### Crystals of four elements: band gaps

The table below covers 10 crystals of four elements. The band gaps in it were calculated with RPBE, using GPAW. The structures weren't relaxed again. They had been relaxed with PBEsol before. The mean atomic mass column is just worked out from the formula of each crystal.

```
crystal	band gap (eV)	mean atomic mass (u)
ZrCuSiAs (P4/nmm)	0.0	64.4
HfTiPb2O6 (Pmm2)	2.4	73.7
Sr2TiPbO6 (I4/m)	1.8	52.6
Ti3Ta2Co4Cu (P4mm)	0.0	80.5
Ca2ScNbO6 (P4/mmm)	1.5	31.4
GeBiSbTe4 (I-4m2)	0.0	130.5
AlGa5In2P8 (P3m1)	0.9	53.3
HfSi2GeO8 (P3m1)	4.1	36.3
ScFeBi2O6 (R3)	1.0	61.5
Hf2W2PbS6 (P4/mmm)	0.0	102.2
```

For the band gap, the 5 crystals that contain oxygen give a mean of 2.2 eV, and all the others a mean of 0.2 eV. If you sort by band gap, the mean atomic mass mostly goes down, so a larger band gap tends to come with a lower mean atomic mass. Against the trend, HfTiPb2O6 has a larger band gap than AlGa5In2P8, 2.4 eV against 0.9 eV, and a mean atomic mass that is higher, 73.7 u against 53.3 u.